**Computed values for films with (11-20) faces: minimum direct gap and ionisation energy**

The table lists the minimum direct gap and ionisation energy of 11 films with (11-20) faces, calculated with WC in SIESTA. The crystal structures were relaxed beforehand with r2SCAN.

| crystal | crystal structure | film | minimum direct gap (eV) | ionisation energy (eV) |
|---|---|---|---|---|
| TiSiC2(11-20) | P3m1 | 4.9 Å | 0.469 | 4.0 |
| K4HgP2(11-20) | R-3m | 11.2 Å | 0.755 | 2.0 |
| Al2GaSb3(11-20) | P3m1 | 8.7 Å | 1.152 | 4.7 |
| Al3AsPN(11-20) | P3m1 | 7.3 Å | 1.316 | 5.2 |
| GaInO3(11-20) | R3c | 5.3 Å | 1.411 | 6.7 |
| MgHgTe2(11-20) | R3m | 9.2 Å | 1.541 | 5.4 |
| ZnIn4P4S(11-20) | R3m | 4.1 Å | 1.939 | 5.4 |
| Zn5Te4Se(11-20) | R3m | 8.5 Å | 1.955 | 5.4 |
| MgZn4Te5(11-20) | R3m | 6.5 Å | 2.081 | 5.4 |
| LiTaO3(11-20) | R3c | 7.8 Å | 3.076 | 6.9 |
| YAlO3(11-20) | R-3c | 10.6 Å | 4.146 | 6.5 |

With 6.9 eV, the ionisation energy of LiTaO3(11-20) is the highest in the table. The ionisation energy of K4HgP2(11-20), 2.0 eV, is the lowest. As a tendency, a higher ionisation energy goes with a larger minimum direct gap. A few crystals may depart from it. An exception can be seen in GaInO3(11-20) and MgZn4Te5(11-20). With an ionisation energy of 6.7 eV against 5.4 eV, GaInO3(11-20) has the higher ionisation energy, and still its minimum direct gap is smaller: 1.411 eV against 2.081 eV for MgZn4Te5(11-20). A mean ionisation energy of 6.7 eV is found for the 3 crystals that contain oxygen, against 4.7 eV for the remaining ones.